Data on crystals of 5 elements: band gaps

The band gaps of the 6 crystals of 5 elements in the following table are calculated values, obtained with PBE as implemented in GPAW. The column of mean atomic masses is taken from the formulas and does not come from the calculations.

\begin{tabular}{lrr}
\hline
crystal & mean atomic mass (u) & band gap (eV) \\
\hline
MgZnSiGeO6 (R3) & 29 & 3.44 \\
BaZrHfSnO6 (R3m) & 62 & 3.05 \\
YMn6Si2Ge2Sn2 (P6/mmm) & 66 & 0.00 \\
Al3Ga3Bi2Sb3As (Cm) & 96 & 0.00 \\
K4AgAuBiSb (Cm) & 99 & 1.07 \\
AlGa4In2AuSb8 (Cm) & 107 & 0.00 \\
\hline
\end{tabular}

The 3 crystals that contain antimony have a mean band gap of 0.36 eV, while the remaining ones average 2.16 eV. There is a general tendency for the band gap to be smaller in crystals whose mean atomic mass is higher. The tendency does not hold for every pair. K4AgAuBiSb has the higher mean atomic mass (99 u against 66 u for YMn6Si2Ge2Sn2), yet its band gap of 1.07 eV is larger than that of YMn6Si2Ge2Sn2, at 0.00 eV.